## Table of band gap and volume per atom for crystals of two elements

Calculations with HSE06+D3, performed in VASP 6.6.1, provide the band gap and volume per atom of the 8 crystals of two elements tabulated below. Mean atomic masses are also listed. They follow from the formula of each crystal rather than from the calculations.

```
crystal           band gap (eV)  mean atomic mass (u)  volume per atom (Å³)
SiTe2 (P2_1/c)             1.59                 94.43                34.680
GeSe2 (P2_1/c)             2.47                 76.86                29.150
AsSe2 (C2)                 1.91                 77.62                27.559
HfSe2 (R-3m)               1.06                112.14                26.161
GaSe (R3m)                 1.89                 74.35                25.031
SnO (Cmce)                 2.12                 67.35                17.928
C11F7 (C2/m)               3.09                 14.73                12.652
NiO2 (CdI2 type)           2.66                 30.23                10.085
```

Ordering the crystals by mean atomic mass shows that the band gap mostly runs the other way. Those with a higher mean atomic mass usually have a smaller band gap. The trend does not hold for all pairs. The mean atomic mass of GeSe2 is higher than that of GaSe (76.86 u against 74.35 u), but its band gap is larger (2.47 eV against 1.89 eV). The largest band gap in the table belongs to C11F7 (3.09 eV), whereas the smallest band gap is found for HfSe2 (1.06 eV).